Poisson's ratio and Debye temperature, crystals that contain scandium

Entries: 11 crystals that contain scandium. For each, Poisson's ratio and Debye temperature as calculated with LDA (SIESTA 5.4.2).

```
crystal,Poisson's ratio,elastic Debye temperature (K)
Sc2AlN3 (P-3m1),0.210,952
Sc3InN4 (Pm-3m),0.220,757
YSc2InN4 (I-4m2),0.227,675
YSc2InN4 (P4/mmm),0.228,673
ScNbO4 (Cmmm),0.313,648
ScAl3 (Cu3Au type),0.174,637
ScInN2 (P4/mmm),0.242,628
ScSi3 (Cu3Au type),0.286,512
ScRh (CsCl type),0.334,384
ScRu (CsCl type),0.340,376
Sc2Te3 (R-3m),0.239,224
```

Crystals with a higher Debye temperature mostly have a lower Poisson's ratio. Exception: YSc2InN4 (I-4m2) has the higher Debye temperature (675 K vs 637 K for ScAl3), but its Poisson's ratio is higher (0.227 vs 0.174). Range of Poisson's ratio: from 0.174 for ScAl3 to 0.340 for ScRu. ScAl3 and ScInN2 match closely in Debye temperature (637 K vs 628 K) while differing in Poisson's ratio (0.174 vs 0.242). 5 crystals contain nitrogen. Their mean Poisson's ratio is 0.225, against 0.281 for the rest.